Table of substitution energy, maximum atomic spin moment and distance to the site's neighbours for bismuth-doped crystals

This table holds 10 bismuth-doped crystals. Each row gives the substitution energy, maximum atomic spin moment and distance to the site's neighbours, calculated with PBEsol in VASP.

| crystal | crystal structure | defect | substitution energy (eV) | max. spin moment of an atom (μB) | mean distance to neighbours (Å) |
|---|---|---|---|---|---|
| MnCuSb | I-4m2 | Bi-doped, cell of 24 atoms | 0.622 | 3.850 | 2.648 |
| Cr2CuSe4 | spinel | Bi-doped, cell of 28 atoms | 1.228 | 2.858 | 2.702 |
| Rb2PtCl4 | P4/mmm | Bi-doped, cell of 28 atoms | -0.508 | 0.388 | 2.705 |
| MgO2 | Pa-3 | Bi-doped, cell of 48 atoms | 4.865 | 0.388 | 2.344 |
| CaMgSi2O6 | C2/c | Bi-doped, cell of 40 atoms | 7.647 | 0.302 | 2.401 |
| V2Pb3O8 | C2 | Bi-doped, cell of 26 atoms | 1.480 | 0.238 | 2.553 |
| Zr3HfO8 | Pmm2 | Bi-doped, cell of 24 atoms | 8.094 | 0.173 | 2.195 |
| MgGa2GeN4 | Pmm2 | Bi-doped, +2% biaxial strain in the (001) plane, cell of 32 atoms | 3.529 | 0.166 | 2.204 |
| Si2SnO6 | C2 | Bi-doped, cell of 36 atoms | 2.438 | 0.165 | 2.108 |
| SnS2 | I-42d | Bi-doped, cell of 30 atoms | 1.601 | 0.127 | 2.603 |

The table shows a trend. The distance to the site's neighbours is usually smaller in crystals whose substitution energy is higher. An exception is Bi-doped CaMgSi2O6 against Bi-doped Si2SnO6: Bi-doped CaMgSi2O6 has the higher substitution energy of the two (7.647 eV against 2.438 eV), yet its distance to the site's neighbours of 2.401 Å is larger than that of Bi-doped Si2SnO6 (2.108 Å). Bi-doped Rb2PtCl4 shows the lowest substitution energy, -0.508 eV. Bi-doped Zr3HfO8 shows the highest, 8.094 eV. The mean substitution energy is 4.905 eV for the 5 crystals that contain oxygen and 1.294 eV for all others.